With PBEsol in ABINIT 10.8.3, the band gap and volume per atom were calculated for 19 crystals of space group Imm2. The results are listed in the table. Unlike the other columns, the mean atomic mass is taken from the formula. No calculation is needed for it.

```
crystal    mean atomic mass (u)  band gap (eV)  volume per atom (Å³)
Ga3Sb2As                   87.9           0.00                 26.51
VMoN2                      43.7           0.00                  9.15
VWN2                       65.7           0.00                  9.24
In3P2N                     70.1           0.00                 21.66
Ga3Bi2As                  117.0           0.00                 28.46
Cu2GeS3                    49.3           0.00                 17.93
TaVN2                      65.0           0.00                  9.57
In2BP3                     55.6           0.17                 19.89
Ga2B3P5                    32.7           0.28                 14.58
Ga3P2N                     47.5           0.28                 16.80
YScAlN3                    33.8           0.48                 11.43
Al2GaSb3                   81.5           0.74                 29.00
Si4SnC5                    29.1           0.81                 11.27
YScInN3                    48.5           1.12                 12.72
Ga5AsP4                    54.7           1.32                 20.62
Al2GaP3                    36.1           1.46                 20.42
SiSnC2O8                   24.9           2.21                 11.52
ZrHfTi2O8                  41.1           2.36                 11.44
YScAl2O6                   28.4           3.89                  9.75
```

Crystals with a higher mean atomic mass mostly have a smaller band gap. This is a tendency, not a strict rule. One exception is Al2GaSb3 compared with VMoN2: Al2GaSb3 has the higher mean atomic mass of the two (81.5 u against 43.7 u), yet its band gap is larger (0.74 eV against 0.00 eV).

With PBEsol, band gaps usually come out smaller than measured values.